**Calculated surface energy and mean nearest-neighbour distance of films that contain niobium**

For 19 films that contain niobium, the surface energy and mean nearest-neighbour distance were calculated with MACE-MPA-0 using MACE 0.3.16 and are given below.

| crystal | crystal structure | film | surface energy (J/m²) | mean nearest-neighbour distance (Å) |
|---|---|---|---|---|
| LuNbO4(001) | P2/c | 7.8 Å | 0.901 | 1.96 |
| Sc2TaNbO8(010) | Cmmm | 3.5 Å | 0.893 | 2.02 |
| Zr2Ti2NbN5(100) | C2/m | 4.5 Å | 2.485 | 2.04 |
| TiNbB2(010) | Amm2 | 6.6 Å | 3.121 | 2.05 |
| Nb2WCN2(11-20) | P3m1 | 4.4 Å | 2.298 | 2.07 |
| TaNbN2(100) | Imm2 | 5.9 Å | 2.539 | 2.10 |
| TaNbN(100) | P4/nmm | 7.8 Å | 2.079 | 2.12 |
| Nb3CN2(11-20) | P-6m2 | 9.0 Å | 2.175 | 2.15 |
| HfNbCN(11-20) | R3m | 9.6 Å | 2.511 | 2.15 |
| ZrHfNbN3(11-20) | P3m1 | 9.6 Å | 2.153 | 2.16 |
| NbN(10-10) | NiAs type | 10.2 Å | 1.734 | 2.18 |
| TaNb2C3(001) | I4/mmm | 20.2 Å | 1.696 | 2.20 |
| ZrNb2CN2(001) | I4/mmm | 6.7 Å | 0.871 | 2.20 |
| NbS(11-20) | NiAs type | 6.5 Å | 0.945 | 2.44 |
| TaNbP2(010) | Pc | 9.4 Å | 1.993 | 2.46 |
| TiNbSi4(001) | C2/m | 21.5 Å | 1.900 | 2.49 |
| NbSiAs(100) | P4/nmm | 5.2 Å | 1.885 | 2.58 |
| NbW2Mo3(100) | C2/m | 4.7 Å | 3.785 | 2.65 |
| Nb8Au(110) | I4/mmm | 13.7 Å | 2.301 | 2.83 |

The largest mean nearest-neighbour distance belongs to Nb8Au(110) (2.83 Å). The smallest belongs to LuNbO4(001) (1.96 Å). In this table, the mean nearest-neighbour distance and the surface energy show no clear relation. Although the mean nearest-neighbour distance of Sc2TaNbO8(010) (2.02 Å) is close to that of TiNbB2(010) (2.05 Å), their surface energy differs clearly: 0.893 J/m² against 3.121 J/m².